**Films with (100) faces: minimum direct gap and electron affinity**

This entry recorded the minimum direct gap and electron affinity of 12 films with (100) faces. All values were calculated at the PBEsol level with the unnamed code.

```
crystal,crystal structure,film,minimum direct gap (eV),electron affinity (eV)
Si3Sn(100),C2/m,"13.2 Å, H-capped",0.83,3.8
Ga3As2P(100),Imm2,7.9 Å,1.19,4.1
Zn5Te2S3(100),C2,13.4 Å,1.20,4.3
Al2InAs2P(100),I-4m2,8.1 Å,1.35,4.3
MgAg2GeTe4(100),I-42m,6.3 Å,1.40,4.0
TaZn2N3(100),Cmc2_1,14.6 Å,2.35,3.6
KLaTi2O6(100),I-42m,10.9 Å,2.43,3.8
SrHfO3(100),Pnma,5.8 Å,3.33,1.7
ZrHfO4(100),Pmmn,7.2 Å,3.59,2.4
ZrGeO4(100),C2/m,16.9 Å,3.64,3.4
ScZrTaO6(100),P4_2nm,4.8 Å,4.03,3.8
SiO2(100),P4_12_12,7.5 Å,5.65,2.4
```

The table showed a tendency for crystals of larger electron affinity to have a smaller minimum direct gap. Not every crystal followed this tendency. Al2InAs2P(100), with an electron affinity of 4.3 eV, had a larger electron affinity than Si3Sn(100) (3.8 eV), yet its minimum direct gap of 1.35 eV was larger than the 0.83 eV of Si3Sn(100). For the 6 crystals that contain oxygen, the mean electron affinity came to 2.9 eV. The remaining crystals averaged 4.0 eV.